# Data for crystals of space group P4mm: calculated elastic constant C44, bulk modulus and formation energy

The table below lists the elastic constant C44, bulk modulus and formation energy of 12 crystals of space group P4mm. All values were calculated with PET-MAD-S 1.6 in UPET 0.3.1.

\begin{tabular}{lrrr}
\hline
crystal & C44 (GPa) & bulk modulus (GPa) & formation energy (eV/atom) \\
\hline
Ta2Si3Ge & 176.9 & 153 & -0.291 \\
W2Si3Ge & 172.1 & 191 & -0.184 \\
PtRhIr2 & 158.1 & 259 & -0.014 \\
TiAlIrRu & 99.6 & 199 & -0.989 \\
NbAlPtRu & 92.3 & 200 & -0.695 \\
Ti3Nb2Al11 & 86.1 & 108 & -0.424 \\
NbCuPtRu & 78.2 & 209 & -0.353 \\
HfTi2NbN4 & 72.2 & 234 & -1.750 \\
LaYPt4Si4 & 56.6 & 137 & -1.174 \\
Ca4AlBi & 20.9 & 29 & -0.501 \\
Ca4ZnBi & 19.5 & 27 & -0.475 \\
CsTlBrF & 1.6 & 15 & -1.940 \\
\hline
\end{tabular}

The formation energy and the elastic constant C44 tend to go together here. Where the formation energy is higher, the elastic constant C44 is mostly higher as well. One exception is NbCuPtRu. Its formation energy is higher than that of TiAlIrRu (-0.353 eV/atom against -0.989 eV/atom), yet its elastic constant C44 is lower (78.2 GPa against 99.6 GPa). The highest formation energy in the table belongs to PtRhIr2 (-0.014 eV/atom). The lowest formation energy belongs to CsTlBrF (-1.940 eV/atom).